**Gap between filled and empty levels and maximum atomic spin moment across point defects in crystals that contain oxygen**

All values in the following table come from TM calculations in VASP and give the gap between filled and empty levels and maximum atomic spin moment of 6 point defects in crystals that contain oxygen. The geometries were taken from an earlier relaxation with r2SCAN.

```
crystal	crystal structure	defect	gap between filled and empty levels (eV)	max. spin moment of an atom (μB)
CaCl2O4	–	Ca vacancy, sheet, cell of 27 atoms	0.000	0.079
AlAgSiO4	I-4	B-doped, cell of 35 atoms	0.000	0.134
Mg2GeO4	spinel	Ag-doped, cell of 56 atoms	0.000	0.415
SrTiO3	I4/mcm	Re-doped, cell of 40 atoms	0.141	1.857
SnO2	P4_2/mnm	Cr-doped, cell of 24 atoms	0.513	1.943
PbTiO3	P4mm	Re-doped, cell of 40 atoms	0.346	2.055
```

There is a general tendency for the gap between filled and empty levels to be larger in crystals whose maximum atomic spin moment is larger, with some exceptions. One exception to this is Re-doped PbTiO3, which has a larger maximum atomic spin moment than Cr-doped SnO2 (2.055 μB against 1.943 μB), yet its gap between filled and empty levels of 0.346 eV is smaller than the 0.513 eV of Cr-doped SnO2.